## Calculated band gap, volume per atom, formation energy and density across crystals of space group Amm2 that contain oxygen

We computed band gap, volume per atom, formation energy and density with PBE in GPAW for 11 crystals of space group Amm2 that contain oxygen, and the table gives the results.

| crystal | band gap (eV) | volume per atom (Å³) | formation energy (eV/atom) | density (g/cm³) |
|---|---|---|---|---|
| Ba3ZrRuSnO9 | 0.000 | 14.27 | -2.390 | 6.727 |
| SrZr2PbO6 | 3.486 | 14.71 | -2.874 | 6.471 |
| SnPbO3 | 0.978 | 14.24 | -1.358 | 8.718 |
| Mg2ZrTiO6 | 3.095 | 13.86 | -2.761 | 3.399 |
| TiGeO3 | 2.071 | 12.64 | -2.167 | 4.428 |
| CaTiSeO2 | 1.714 | 16.65 | -2.310 | 3.966 |
| BaTi2PbO6 | 2.503 | 13.28 | -2.671 | 6.707 |
| W3MoO12 | 0.349 | 14.36 | -2.096 | 6.066 |
| ZrHfSO3 | 1.406 | 14.88 | -2.849 | 6.504 |
| Ta3NbO10 | 2.639 | 17.66 | -2.736 | 5.344 |
| Sr2TiSnO6 | 2.488 | 13.16 | -2.641 | 5.524 |

For most of these crystals, a larger band gap goes along with a lower formation energy. The tendency does not hold for BaTi2PbO6 compared with ZrHfSO3. Although the band gap of BaTi2PbO6 is larger, at 2.503 eV against 1.406 eV, its formation energy of -2.671 eV/atom is higher than the -2.849 eV/atom of ZrHfSO3.

Likewise, when we compare SnPbO3 with Ba3ZrRuSnO9, we see a larger band gap for SnPbO3 (0.978 eV vs. 0.000 eV) together with a higher formation energy (-1.358 eV/atom vs. -2.390 eV/atom). The 3 crystals that contain tin have a mean band gap of 1.155 eV, and the others one of 2.158 eV. Looking at the band gap, SrZr2PbO6 sits at the top with 3.486 eV, while Ba3ZrRuSnO9 is at the bottom with 0.000 eV.

With PBE, volumes usually come out a little too large, so densities come out a little too low.